### A survey of maximum gap near the Fermi level and distance to the site's neighbours in iodine-doped crystals

For 10 iodine-doped crystals, the maximum gap near the Fermi level and distance to the site's neighbours were calculated with rev-vdW-DF2, using VASP. The results are collected in the table that follows.

| crystal | crystal structure | defect | max. gap near the Fermi level (eV) | mean distance to neighbours (Å) |
|---|---|---|---|---|
| W2Se3S | P3m1 | I-doped, cell of 24 atoms | 0.6 | 2.7770 |
| W3MoTe2Se6 | Pmm2 | I-doped, cell of 24 atoms | 0.6 | 2.7610 |
| Mo4Se7S | R3m | I-doped, cell of 24 atoms | 0.6 | 2.7994 |
| WMoSe4 | Pmma | I-doped, cell of 24 atoms | 0.6 | 2.7890 |
| WMoTe2Se2 | P-6m2 | I-doped, cell of 24 atoms | 0.5 | 2.8001 |
| WMo3S8 | Pmm2 | I-doped, cell of 24 atoms | 0.5 | 2.8037 |
| Bi2Te3 | R-3m | I-doped, cell of 35 atoms | 0.4 | 3.2765 |
| GeSb2Te3S | R3m | I-doped, cell of 28 atoms | 0.3 | 3.1583 |
| Ge2Sb2Te5 | P-3m1 | I-doped, cell of 36 atoms | 0.2 | 3.1465 |
| GeBi2Sb2Te7 | P-3m1 | I-doped, cell of 36 atoms | 0.2 | 3.2619 |

Among these crystals, I-doped Bi2Te3 has the largest distance to the site's neighbours, at 3.2765 Å, and I-doped W3MoTe2Se6 the smallest, at 2.7610 Å. The table points to an inverse tendency: the maximum gap near the Fermi level mostly declines as the distance to the site's neighbours grows. One departure from the rule concerns I-doped Bi2Te3 and I-doped Ge2Sb2Te5. Although I-doped Bi2Te3 has the larger distance to the site's neighbours (3.2765 Å, compared with 3.1465 Å), its maximum gap near the Fermi level of 0.4 eV is larger than the 0.2 eV of I-doped Ge2Sb2Te5.